Calculated with r2SCAN in VASP 6.6.1: defect formation energy, outward shift of the neighbours and maximum shift of a host atom of 16 phosphorus vacancies.

| crystal | crystal structure | defect | defect formation energy (eV) | mean outward shift of neighbours (Å) | max. shift of a host atom (Å) |
|---|---|---|---|---|---|
| Cs3P2Cl9 | P-3m1 | P vacancy, cell of 27 atoms | 2.92 | 0.208 | 0.5 |
| Hf3Si3P8 | C2 | P vacancy (site 4 of 4), cell of 27 atoms | 1.26 | 0.123 | 0.3 |
| Nb2AsP | Cm | P vacancy (site 2 of 2), cell of 23 atoms | 4.66 | 0.043 | 0.1 |
| CuP2 | P2_1/c | P vacancy (4-fold site), cell of 23 atoms | 2.57 | 0.034 | 0.5 |
| GaIn3P4 | P3m1 | P vacancy (site 3 of 8), cell of 47 atoms | 3.56 | -0.003 | 0.5 |
| Ga8Sb2As3P3 | Pm | P vacancy (site 3 of 3), cell of 31 atoms | 3.31 | -0.069 | 0.6 |
| AlIn2P3 | P3m1 | P vacancy (next to 3 Al and 1 In), cell of 23 atoms | 3.83 | -0.094 | 0.7 |
| Ga2InP3 | Cmc2_1 | P vacancy (site 3 of 3), cell of 23 atoms | 3.62 | -0.096 | 0.5 |
| Ga2PN | P3m1 | P vacancy (site 1 of 2), cell of 31 atoms | 2.01 | -0.109 | 0.5 |
| Al2Ga3InP6 | Pmm2 | P vacancy (site 6 of 6), cell of 23 atoms | 3.91 | -0.120 | 0.7 |
| Al2GaP3 | P3m1 | P vacancy (next to 3 Al and 1 Ga), cell of 23 atoms | 4.40 | -0.122 | 0.4 |
| Al4CdP4Se | R3m | P vacancy (site 3 of 4), cell of 39 atoms | 4.60 | -0.130 | 0.3 |
| AlP | zinc blende | P vacancy, cell of 53 atoms | 4.67 | -0.136 | 0.1 |
| B2PN | R3m | P vacancy, cell of 51 atoms | 2.41 | -0.215 | 0.4 |
| In5As2P3 | Imm2 | P vacancy (site 2 of 2), cell of 29 atoms | 2.90 | -0.247 | 0.3 |
| In3SbAsP | Imm2 | P vacancy, cell of 29 atoms | 2.74 | -0.277 | 0.5 |

The outward shift of the neighbours ranges from -0.277 Å for the P vacancy in In3SbAsP to 0.208 Å for the P vacancy in Cs3P2Cl9. No clear link between maximum shift of a host atom and outward shift of the neighbours appears here. All defects here are neutral, and atoms are exchanged with the pure elements.